# Table of bulk modulus, density, mean nearest-neighbour distance and elastic constant C33 for crystals of two elements

This table gives the bulk modulus, density, mean nearest-neighbour distance and elastic constant C33 of 11 crystals of two elements. All values were calculated with SevenNet-l3i5+D3(BJ) using SevenNet.

| crystal | structure | bulk modulus (GPa) | density (g/cm³) | mean nearest-neighbour distance (Å) | C33 (GPa) |
|---|---|---|---|---|---|
| NaN3 | R-3m | 32.12 | 1.9 | 1.51 | 115.09 |
| Sb2Te3 | R-3m | 39.59 | 6.6 | 3.04 | 49.67 |
| InAs | wurtzite | 53.98 | 5.5 | 2.64 | 87.15 |
| CdTe | wurtzite | 40.69 | 5.7 | 2.83 | 66.61 |
| Sc2Te3 | R-3m | 28.45 | 5.6 | 2.86 | 46.04 |
| In2S3 | R-3m | 40.29 | 4.9 | 2.58 | 40.19 |
| SiC | P6_3mc | 217.32 | 3.2 | 1.88 | 457.46 |
| CdS | wurtzite | 58.32 | 4.7 | 2.54 | 88.66 |
| CdSe | wurtzite | 49.30 | 5.5 | 2.65 | 77.22 |
| HgBr | I4/mmm | 19.72 | 7.6 | 2.60 | 83.94 |
| SiC | wurtzite | 223.48 | 3.2 | 1.88 | 469.29 |

The elastic constant C33 ranges from 40.19 GPa for In2S3 to 469.29 GPa for SiC (wurtzite). In general, the mean nearest-neighbour distance is smaller where the elastic constant C33 is higher, though not in every case. For CdTe and In2S3, the trend is reversed: CdTe has the higher elastic constant C33 of the two (66.61 GPa and 40.19 GPa), but the mean nearest-neighbour distance of CdTe (2.83 Å) is larger than that of In2S3 (2.58 Å). Replacing one element by the elements below it in the same group lowers the elastic constant C33 at every step, as the series CdS 88.66 GPa, CdSe 77.22 GPa, CdTe 66.61 GPa shows.